# Density of states near the Fermi level, mean nearest-neighbour distance and work function of films that contain tellurium

The table below lists the density of states near the Fermi level, mean nearest-neighbour distance and work function of 9 films that contain tellurium, calculated with PBEsol in VASP 6.6.1.

| crystal | crystal structure | film | DOS within 0.2 eV of the Fermi level (states/eV per atom) | mean nearest-neighbour distance (Å) | work function (eV) |
|---|---|---|---|---|---|
| LaTe(001) | rock salt | 9.6 Å | 0.536 | 3.11 | 2.784 |
| Sm2TeO2(101) | I4/mmm | 7.5 Å | 2.811 | 2.40 | 3.228 |
| NiTe(11-20) | NiAs type | 4.0 Å | 1.183 | 2.49 | 4.311 |
| InTe(001) | rock salt | 12.3 Å | 0.412 | 3.02 | 4.373 |
| Ni3TeSe2(11-20) | – | 10 Å, Te at the surface | 0.532 | 2.35 | 4.590 |
| CrAgTe2(11-20) | P-3m1 | 4.2 Å | 0.510 | 2.68 | 4.760 |
| ZnNiTe2(10-10) | P-3m1 | 11.0 Å | 0.642 | 2.62 | 4.788 |
| MgNiTe4(001) | P2_1/c | 6.7 Å | 0.350 | 2.59 | 4.819 |
| Te5Se2(0001) | – | 14 Å, Se at the surface | 0.384 | 2.67 | 5.010 |

At the top of the range for work function is Te5Se2(0001), with 5.010 eV. At the bottom is LaTe(001), with 2.784 eV. On the whole, the work function is smaller where the density of states near the Fermi level is higher. Compare ZnNiTe2(10-10) with InTe(001): ZnNiTe2(10-10) has the higher density of states near the Fermi level (0.642 states/eV per atom against 0.412 states/eV per atom) but the larger work function (4.788 eV against 4.373 eV). Compare LaTe(001) and Ni3TeSe2(11-20). Their densities of states near the Fermi level are close, 0.536 states/eV per atom and 0.532 states/eV per atom, yet their work functions are not: 2.784 eV for LaTe(001) against 4.590 eV for Ni3TeSe2(11-20).